For 11 elemental crystals, we report the density and volume per atom as obtained from calculations with r2SCAN, run in VASP 6.6.1.

```
crystal        density (g/cm³)  volume per atom (Å³)
K (P6_3/mmc)              0.85                  76.4
Na (P2_1/m)               1.01                  37.8
Na (Cmcm)                 1.01                  37.8
Cs (Pnma)                 1.90                 116.2
B (Pm-3n)                 2.96                   6.1
Sc (hcp)                  2.99                  24.9
Se (C2/m)                 5.69                  23.1
Ga (Cmce)                 6.06                  19.1
Fe (diamond)              6.70                  13.8
Sb (Fmmm)                 7.51                  26.9
Cu (I4_1/amd)             8.36                  12.6
```

The volume per atom ranges from 6.1 Å³ for B up to 116.2 Å³ for Cs. As a rule, though not without exceptions, the crystals whose volume per atom is larger are those whose density is lower. Set against B, Sb breaks the pattern: with 26.9 Å³ its volume per atom is larger than the 6.1 Å³ of B, but with 7.51 g/cm³ its density is higher than the 2.96 g/cm³ of B. Density is the mean atomic mass divided by the volume per atom, so Sb can be denser than B while having the larger volume per atom, provided its atoms are heavy enough. This is the case here, with a mean atomic mass of 121.8 u for Sb against 10.8 u for B.